The table lists the mean nearest-neighbour distance and density of 10 crystals of three elements, calculated with PBEsol in VASP 6.6.1.

| crystal | structure | mean nearest-neighbour distance (Å) | density (g/cm³) |
|---|---|---|---|
| CaSeO4 | P6_222 | 1.781 | 3.09 |
| Ir3WO8 | R-3 | 1.984 | 12.52 |
| NbMoO4 | Cmmm | 1.990 | 6.22 |
| GdGaO3 | R3c | 2.013 | 8.12 |
| RbTaO3 | C2/m | 2.086 | 6.31 |
| NaSbO2 | P4mm | 2.139 | 4.93 |
| ScNbP2 | Pmc2_1 | 2.538 | 5.34 |
| Cd5Se3S2 | C2/m | 2.723 | 6.72 |
| TiTaAl2 | Amm2 | 2.796 | 7.30 |
| Sc2CuAg | P4/mmm | 2.863 | 6.00 |

The mean nearest-neighbour distance showed no clear dependence on density across the table. Ir3WO8 had the highest density in the table (12.52 g/cm³), and CaSeO4 had the lowest density (3.09 g/cm³).